For 10 films that contain boron we calculated the mean nearest-neighbour distance, work function and surface energy with PBEsol, using the unnamed code. The results are collected in the table below.

<table>
<tr><th>crystal</th><th>crystal structure</th><th>film</th><th>mean nearest-neighbour distance (Å)</th><th>work function (eV)</th><th>surface energy (J/m²)</th></tr>
<tr><td>NbB2(10-11)</td><td>P6/mmm</td><td>8.3 Å</td><td>1.948</td><td>4.371</td><td>2.181</td></tr>
<tr><td>MoB4(110)</td><td>Immm</td><td>10.1 Å</td><td>1.830</td><td>5.132</td><td>2.288</td></tr>
<tr><td>ZnAlIr4B4(110)</td><td>C2/m</td><td>5.7 Å</td><td>2.135</td><td>4.757</td><td>2.576</td></tr>
<tr><td>Ru2B3(10-10)</td><td>P6_3/mmc</td><td>10.0 Å</td><td>2.004</td><td>5.123</td><td>2.830</td></tr>
<tr><td>FeCoB(110)</td><td>Fmmm</td><td>7.1 Å</td><td>2.023</td><td>4.570</td><td>3.015</td></tr>
<tr><td>NdB6(110)</td><td>Pm-3m</td><td>8.7 Å</td><td>1.844</td><td>5.047</td><td>3.071</td></tr>
<tr><td>NbB(001)</td><td>Cmcm</td><td>4.7 Å</td><td>2.056</td><td>3.747</td><td>3.597</td></tr>
<tr><td>W2B(101)</td><td>I4/mcm</td><td>9.0 Å</td><td>2.313</td><td>4.450</td><td>3.682</td></tr>
<tr><td>WB3(10-10)</td><td>R-3m</td><td>7.5 Å</td><td>1.815</td><td>5.520</td><td>3.884</td></tr>
<tr><td>VCoB2(100)</td><td>I-4m2</td><td>7.4 Å</td><td>1.933</td><td>4.632</td><td>4.082</td></tr>
</table>

Crystals with a larger mean nearest-neighbour distance generally have a smaller work function. ZnAlIr4B4(110) and NbB2(10-11) depart from this pattern: with 2.135 Å against 1.948 Å, ZnAlIr4B4(110) has the larger mean nearest-neighbour distance, yet its work function of 4.757 eV is larger than the 4.371 eV found for NbB2(10-11). The largest mean nearest-neighbour distance in the table is that of W2B(101) (2.313 Å), and the smallest is that of WB3(10-10) (1.815 Å).